**Density of states near the Fermi level and mean nearest-neighbour distance of crystals of space group Cmmm that contain copper**

We calculated the density of states near the Fermi level and mean nearest-neighbour distance of 9 crystals of space group Cmmm that contain copper. The method was PBE, and the program was CP2K.

| crystal | DOS within 0.2 eV of the Fermi level (states/eV per atom) | mean nearest-neighbour distance (Å) |
|---|---|---|
| Al3Ni2Cu | 0.28 | 2.5078 |
| Al4CuIr | 0.38 | 2.5464 |
| Al4CuPt | 0.33 | 2.5476 |
| Al4CuAg | 0.31 | 2.5558 |
| Al3Cu | 0.35 | 2.7505 |
| Al4CuRh | 0.42 | 2.5420 |
| MgCu3 | 0.30 | 2.6326 |
| CuBiH4 | 0.19 | 1.7797 |
| Al4NiCu | 0.35 | 2.4779 |

We see no clear link between the mean nearest-neighbour distance and the density of states near the Fermi level in these data. Of all crystals here, Al3Cu has the largest mean nearest-neighbour distance. Its value is 2.7505 Å. The smallest mean nearest-neighbour distance belongs to CuBiH4, with 1.7797 Å.